### Results for crystals that contain tin: maximum zone-centre phonon frequency without LO shift and Young's modulus

Listed below are 8 crystals that contain tin with their maximum zone-centre phonon frequency without LO shift and Young's modulus. All values were calculated with rigid-ion Morse, using LAMMPS.

```
crystal            structure  max. phonon at Γ, no LO shift (cm⁻¹)  Young's modulus (GPa)
Mg3ZnSn2O8              R-3m                                   833                  133.1
Si2GeSnO8               P2/m                                   969                  326.7
BaCaSn2O6             P4/mmm                                   790                  225.5
SiGe2SnO8               P2/m                                   957                  344.9
SrSnO3      cubic perovskite                                   722                  232.4
Sr3Zr2SnO9            P4/mmm                                   901                  248.6
Ba6SiSnO10             I-42m                                   847                   80.7
Sc2Sn2O7               Fd-3m                                   905                  239.0
```

At the top of the range in Young's modulus stands SiGe2SnO8, with 344.9 GPa. At the bottom stands Ba6SiSnO10, with 80.7 GPa. As a rule, though with exceptions, a crystal with a higher Young's modulus here also has a higher maximum zone-centre phonon frequency without LO shift. SrSnO3 goes against this. Its Young's modulus is higher than that of Ba6SiSnO10 (232.4 GPa against 80.7 GPa), yet its maximum zone-centre phonon frequency without LO shift is lower (722 cm⁻¹ against 847 cm⁻¹).